# Results for electron affinity and band gap of films with (110) faces

The electron affinity and band gap of 15 films with (110) faces have been calculated with HSE03, using VASP 6.6.1. The results are collected in the following table. Prior to these calculations, all structures were relaxed with PBEsol.

```
crystal	crystal structure	film	electron affinity (eV)	band gap (eV)
ZrHfO4(110)	I4_1/a	5.4 Å	1.942	4.069
LiH(110)	rock salt	9.8 Å	1.056	3.708
AlCuSe2(110)	I-42d	3.9 Å	3.135	3.255
CaS(110)	rock salt	10.0 Å	2.003	2.766
MgZnO2(110)	P4/mmm	8.5 Å	2.754	2.646
ScAlGaN3(110)	I4mm	8.6 Å	2.164	2.470
InP(110)	–	8 Å, P at the surface	3.741	1.800
In2AsP(110)	–	9 Å, P at the surface	3.954	1.423
ZnSiAs2(110)	I-42d	7.9 Å	4.399	0.992
SnSe(110)	rock salt	8.4 Å	3.744	0.951
Si3GeC2(110)	C222_1	13.6 Å	4.032	0.934
YScN2(110)	P4/mmm	11.7 Å	2.825	0.783
GaAs(110)	zinc blende	6.0 Å	4.681	0.602
TiRhAs(110)	–	8 Å, As at the surface	3.847	0.444
Ti2Rh2SbAs(110)	–	8 Å, Sb at the surface	4.066	0.263
```

The smallest band gap was calculated for Ti2Rh2SbAs(110) and the largest for ZrHfO4(110), with values of 0.263 eV and 4.069 eV respectively. Where the band gap is larger, the electron affinity is mostly smaller. An exception is found in In2AsP(110) and YScN2(110): the band gap of In2AsP(110) is larger (1.423 eV against 0.783 eV), yet its electron affinity is larger (3.954 eV against 2.825 eV). The mean band gap is 0.745 eV for the 5 crystals that contain arsenic and 2.338 eV for all others.